The values in this table come from SevenNet-l3i5 calculations in SevenNet 0.13.0 and cover the formation energy and volume per atom of 10 crystals that contain nickel.

```
crystal,formation energy (eV/atom),volume per atom (Å³)
Co2Ni2CuPd3 (Pmm2),-0.0126,12.7
InNi6SnBiSb (Pmm2),-0.0701,16.2
GaNi2Bi (Pmc2_1),-0.0962,16.7
CaNi5 (P6/mmm),-0.1331,13.6
MgZnNi (Imma),-0.2989,14.6
Hf2Ni (I4/mcm),-0.3562,17.9
Ni2P (P-62m),-0.5068,11.1
NiPtSi2 (Pmc2_1),-0.6010,13.7
Al3NiRu (I4mm),-0.6273,13.4
ZrHf3Ni7Ge6 (R-3m),-0.6618,14.2
```

Co2Ni2CuPd3 has the highest formation energy in the table, at -0.0126 eV/atom, and ZrHf3Ni7Ge6 the lowest, at -0.6618 eV/atom. The formation energy does not follow the volume per atom in any clear way here. For CaNi5 and Al3NiRu, the formation energy differs clearly (-0.1331 eV/atom and -0.6273 eV/atom), although the volume per atom is nearly the same (13.6 Å³ and 13.4 Å³).